# Crystals that contain lanthanum: minimum optical phonon frequency and bulk modulus

I calculated the minimum optical phonon frequency and bulk modulus of 14 crystals that contain lanthanum with SevenNet-0 in SevenNet, and the results are in the table below.

```
crystal,structure,min. optical phonon at Γ (cm⁻¹),bulk modulus (GPa)
La2AlRuO6,Fm-3m,-204.74,197.03
La3Al2FeO9,P4/mmm,49.43,181.86
La2VAlO6,P4/mmm,11.69,166.54
CaLaAlO4,I4mm,117.90,146.06
Ba2LaPO6,Fm-3m,104.68,141.30
LaSc2TiO6,P-3m1,-135.14,140.49
LaYCo4P4,C2/m,76.55,119.27
LaScO3,P2/m,-126.62,105.15
La2CuS4,I4/mmm,-78.81,87.06
LaY4As5,R-3m,49.82,71.26
La2FeMoSi2,P-4m2,75.16,66.63
La4InSi4Sn,P4/m,48.97,60.02
La6MgInC2,P4/mmm,38.70,56.02
LaSmCl6,P-6,74.52,32.52
```

CaLaAlO4 has the highest minimum optical phonon frequency in the table, 117.90 cm⁻¹, and La2AlRuO6 the lowest, -204.74 cm⁻¹. Knowing the minimum optical phonon frequency of one of these crystals doesn't tell you much about its bulk modulus. Compare La3Al2FeO9 and La4InSi4Sn. Their minimum optical phonon frequencies are 49.43 cm⁻¹ and 48.97 cm⁻¹, nearly equal, but their bulk moduli are 181.86 GPa and 60.02 GPa. A negative entry in the phonon frequencies is not an error. It marks an imaginary frequency, which means this form of the structure is not stable.